This page collects calculated volume per atom and transverse speed of sound for 10 crystals of space group Pmc2_1. The calculations were carried out in MACE 0.3.16 at the MACE-MPA-0 level. The mean atomic mass is derived from the formula of each crystal rather than calculated.

| crystal | mean atomic mass (u) | volume per atom (Å³) | transverse speed of sound (km/s) |
|---|---|---|---|
| La2Te2BrCl | 108.06 | 29.649 | 2.07 |
| MgZnSe2 | 61.91 | 25.512 | 2.20 |
| Ca2ZrHfS6 | 54.22 | 21.904 | 2.50 |
| HfVO4 | 48.90 | 18.887 | 2.32 |
| Pt2SiGe | 122.72 | 15.963 | 2.03 |
| ScNbP2 | 49.95 | 15.775 | 3.26 |
| Pd2SiGe | 78.39 | 15.522 | 2.44 |
| Ni2SiGe | 54.53 | 12.867 | 3.08 |
| ScNbB2 | 39.87 | 12.212 | 4.60 |
| MnFeB2 | 33.10 | 7.861 | 4.79 |

In general, the mean atomic mass is lower where the transverse speed of sound is higher. This does not hold for every pair. Ni2SiGe has a higher transverse speed of sound than HfVO4 (3.08 km/s against 2.32 km/s), but a higher mean atomic mass (54.53 u against 48.90 u).